Computed density, formation energy and band gap for a set of crystals that contain germanium

The table lists the density, formation energy and band gap of 14 crystals that contain germanium, calculated with LDA in CP2K. These calculations did not establish whether every crystal listed can be synthesised. Some are known only as hypothetical structures.

```json
[
  {"crystal": "Ga2Ge2Te5 (R3m)", "density (g/cm³)": 6.554, "formation energy (eV/atom)": -0.15, "band gap (eV)": 0.000},
  {"crystal": "In2Ge2O5 (P-3m1)", "density (g/cm³)": 6.473, "formation energy (eV/atom)": -1.24, "band gap (eV)": 0.145},
  {"crystal": "Ge6Te2Se3S (C2/m)", "density (g/cm³)": 6.014, "formation energy (eV/atom)": -0.15, "band gap (eV)": 0.000},
  {"crystal": "Ge3N4 (I-43d)", "density (g/cm³)": 5.972, "formation energy (eV/atom)": -0.42, "band gap (eV)": 2.421},
  {"crystal": "Ge12SnC3 (Pm)", "density (g/cm³)": 5.895, "formation energy (eV/atom)": 0.47, "band gap (eV)": 0.000},
  {"crystal": "GeTe3S (Cm)", "density (g/cm³)": 5.890, "formation energy (eV/atom)": 0.02, "band gap (eV)": 0.000},
  {"crystal": "SiGe4Sn5 (Cm)", "density (g/cm³)": 5.659, "formation energy (eV/atom)": 0.07, "band gap (eV)": 0.000},
  {"crystal": "Si3GeSn2N8 (Cc)", "density (g/cm³)": 4.874, "formation energy (eV/atom)": -0.79, "band gap (eV)": 2.450},
  {"crystal": "Si4GeSn3 (P2)", "density (g/cm³)": 4.611, "formation energy (eV/atom)": 0.13, "band gap (eV)": 0.000},
  {"crystal": "Zr3Si2GeN8 (Pm)", "density (g/cm³)": 4.582, "formation energy (eV/atom)": -1.33, "band gap (eV)": 1.808},
  {"crystal": "RbGeBr3 (cubic perovskite)", "density (g/cm³)": 4.266, "formation energy (eV/atom)": -1.38, "band gap (eV)": 0.196},
  {"crystal": "Al4GeSb2Te (I-42m)", "density (g/cm³)": 4.221, "formation energy (eV/atom)": -0.20, "band gap (eV)": 0.968},
  {"crystal": "GeO2 (P6_222)", "density (g/cm³)": 3.709, "formation energy (eV/atom)": -1.80, "band gap (eV)": 3.549},
  {"crystal": "Si3Ge (R3m)", "density (g/cm³)": 3.246, "formation energy (eV/atom)": 0.01, "band gap (eV)": 0.471}
]
```

Grouping the crystals showed that the 3 that contain nitrogen had an average band gap of 2.226 eV, while the remaining ones had an average of 0.484 eV. A tendency was seen for the formation energy to be lower in crystals with a larger band gap. For Ge3N4 and RbGeBr3, the relation was reversed: Ge3N4 had the larger band gap (2.421 eV, compared with 0.196 eV), yet its formation energy (-0.42 eV/atom) was higher than that of RbGeBr3 (-1.38 eV/atom).